Shear modulus, elastic constant C11 and Debye temperature across crystals of three elements

Below are 10 crystals of three elements. For each one, the table gives shear modulus, elastic constant C11 and Debye temperature. The values come from vdW-DF3-opt2 calculations in Quantum ESPRESSO.

| crystal | structure | shear modulus (GPa) | C11 (GPa) | elastic Debye temperature (K) |
|---|---|---|---|---|
| ScAlO3 | R3c | 102 | 377.19 | 775.82 |
| Y3MgO | Pm-3m | 50 | 132.45 | 385.17 |
| InNi2Cu | P4/mmm | 67 | 218.56 | 376.31 |
| PtIrSi | half-Heusler | 90 | 456.96 | 328.01 |
| TiPtGe | half-Heusler | 60 | 210.70 | 315.05 |
| GaInS3 | P6_3/mmc | 25 | 104.75 | 291.02 |
| La3MgO | Pm-3m | 34 | 106.53 | 268.84 |
| InNiSb | half-Heusler | 33 | 143.43 | 248.69 |
| GaAgSe2 | P-4m2 | 16 | 81.90 | 194.41 |
| GaAgTe2 | P-4m2 | 14 | 63.58 | 165.31 |

The highest shear modulus in the table belongs to ScAlO3. The lowest belongs to GaAgTe2. Crystals with a higher shear modulus mostly have a higher elastic constant C11 as well. The tendency does not hold for ScAlO3 and PtIrSi. The shear modulus is 102 GPa for ScAlO3 and 90 GPa for PtIrSi. The elastic constant C11 is 377.19 GPa for ScAlO3 and 456.96 GPa for PtIrSi, so lower for ScAlO3. Consider the 3 crystals that contain gallium. On average their shear modulus is 18 GPa. The remaining crystals average 62 GPa.